## Films that contain niobium: density of states near the Fermi level and work function

The table below lists the density of states near the Fermi level and work function of 9 films that contain niobium, calculated with WC in SIESTA. The crystal structures had been relaxed with r2SCAN before these calculations were carried out.

```
crystal        crystal structure    film  DOS within 0.2 eV of the Fermi level (states/eV per atom)  work function (eV)
Nb8Ru(101)                I4/mmm   6.1 Å                                                      1.171                 3.2
NbMo(110)              CsCl type  13.6 Å                                                      0.824                 4.2
NbN(10-10)             NiAs type   5.0 Å                                                      0.603                 4.1
TiNbAl6(010)                C2/m   9.5 Å                                                      0.596                 4.1
NbW8(100)                 I4/mmm  19.0 Å                                                      0.594                 3.8
Nb2AsP(010)                 Imm2  15.3 Å                                                      0.444                 4.4
TaNb2Al9(001)               Immm  11.5 Å                                                      0.425                 4.1
ZrTiNbN3(110)               I4mm   8.8 Å                                                      0.406                 2.7
HfTaNbC3(010)               Imm2   6.7 Å                                                      0.259                 3.3
```

For this set of crystals, the work function neither rises nor falls consistently with the density of states near the Fermi level. The largest work function here is that of Nb2AsP(010), 4.4 eV, and the smallest is found for ZrTiNbN3(110), 2.7 eV.